The substitution energy and change in volume per atom of sulfur-doped crystals

We consider here 13 sulfur-doped crystals, whose substitution energy and change in volume per atom were computed with MACE-MPA-0 in MACE and are listed in the table that follows.

```
crystal,crystal structure,defect,substitution energy (eV),change in volume (%)
Sr2Cu3O5,Cmmm,"S-doped, cell of 40 atoms",2.44,2.78
Ge3N4,P31c,"S-doped, cell of 28 atoms",1.56,3.05
ZnSnP2,I-42d,"S-doped, cell of 32 atoms",-0.57,-0.09
HfN,rock salt,"S-doped, cell of 32 atoms",2.47,2.48
AlGa3P2N2,Cm,"S-doped, cell of 32 atoms",-0.78,3.61
GaAs,wurtzite,"S-doped, cell of 48 atoms",-0.23,-0.52
AlGa3O6,Cm,"S-doped, cell of 30 atoms",4.23,4.17
TiAlC2,R-3m,"S-doped, cell of 28 atoms",-1.70,4.04
Zr2CN,R-3m,"S-doped, cell of 28 atoms",1.11,2.84
Zr4O,Pm-3m,"S-doped, cell of 35 atoms",3.36,2.92
Ac2BrClO2,P4mm,"S-doped, cell of 24 atoms",1.97,1.16
Zn3Ga2Se6,R3,"S-doped, cell of 33 atoms",-0.16,-0.99
LaB4C2,Amm2,"S-doped, cell of 28 atoms",2.12,13.14
```

The substitution energy ranges from −1.70 eV for S-doped TiAlC2 to 4.23 eV for S-doped AlGa3O6. Within this table, the substitution energy and the change in volume per atom show no clear relation to one another. If one separates the 4 crystals that contain oxygen from the others, the mean substitution energy is 3.00 eV in the first group and 0.42 eV in the second.